Calculated quantities: Young's modulus, bulk modulus and maximum zone-centre phonon frequency without LO shift. Set: 11 crystals that contain tin. Method: PBE+D3. Program: CP2K 2026.2.

```
crystal	structure	Young's modulus (GPa)	bulk modulus (GPa)	max. phonon at Γ, no LO shift (cm⁻¹)
SiSnC2	R3m	229.36	132.5	869.82
GeSn3C2	Imm2	134.76	81.5	534.14
GeSn2Sb	Cm	54.63	52.5	150.76
Sn2TeSeS2	P3m1	36.01	29.1	297.82
SnPbCl6	R3	12.81	12.8	276.68
Ge9Sn	Imm2	96.54	53.9	266.85
GaGeSn2	Cm	51.19	54.3	188.03
SnPbBr6	R3	15.11	13.5	186.84
ZnSnBr6	R3	24.71	18.3	215.45
Sn4SeS7	P3m1	51.88	32.9	320.55
ZnSnSeC	I2_12_12_1	95.98	78.0	568.31
```

In general, where the Young's modulus is higher, the bulk modulus is higher too. Compare GeSn2Sb (Young's modulus 54.63 GPa, bulk modulus 52.5 GPa) with GaGeSn2 (Young's modulus 51.19 GPa, bulk modulus 54.3 GPa). Here the crystal with the higher Young's modulus has the lower bulk modulus. Mean bulk modulus: 97.3 GPa for the 3 crystals that contain carbon, 33.4 GPa for the remaining crystals.